Calculated work function and density of states near the Fermi level for films that contain aluminium

In this section we compare 6 films that contain aluminium. With TM in VASP, we calculate their work function and density of states near the Fermi level, which the table lists. Before these calculations, we relax the crystal structures with r2SCAN.

```
crystal          crystal structure    film  work function (eV)  DOS within 0.2 eV of the Fermi level (states/eV per atom)
AlWO4(010)                  P2_1/c   9.0 Å                 4.6                                                        0.4
TiAlN2(11-20)                 R-3m   8.7 Å                 3.9                                                        0.4
Sc2AlSi2(100)               P4/mbm  13.1 Å                 3.6                                                        0.5
TaAlCu2(110)                P4/mmm  10.1 Å                 4.4                                                        0.6
Al4CoNiRu2(100)             I4/mmm  10.4 Å                 4.9                                                        0.6
NbAl3(100)                  I4/mmm   3.8 Å                 4.2                                                        0.9
```

We find no clear connection between the density of states near the Fermi level and the work function of these crystals. The largest work function we find is that of Al4CoNiRu2(100), 4.9 eV, and the smallest work function is that of Sc2AlSi2(100), 3.6 eV.